# Results for crystals that contain cobalt, mean nearest-neighbour distance and maximum atomic spin moment

This table covers 7 crystals that contain cobalt. For each, the mean nearest-neighbour distance and maximum atomic spin moment were computed with PBEsol. Quantum ESPRESSO was used.

```
crystal           mean nearest-neighbour distance (Å)  max. spin moment of an atom (μB)
CrCoBr4 (Cmmm)                                   2.52                              3.11
LaZnCo4 (P-6m2)                                  2.50                              1.39
CoRu (P3m1)                                      2.49                              1.54
Co2Ni2Pt (R3m)                                   2.46                              1.84
FeCoNi2 (Pmm2)                                   2.45                              2.79
MnCoNi6 (P4/mmm)                                 2.45                              3.16
VFeCo2N (Pmmm)                                   1.99                              1.66
```

No clear tendency links the mean nearest-neighbour distance to the maximum atomic spin moment in these data.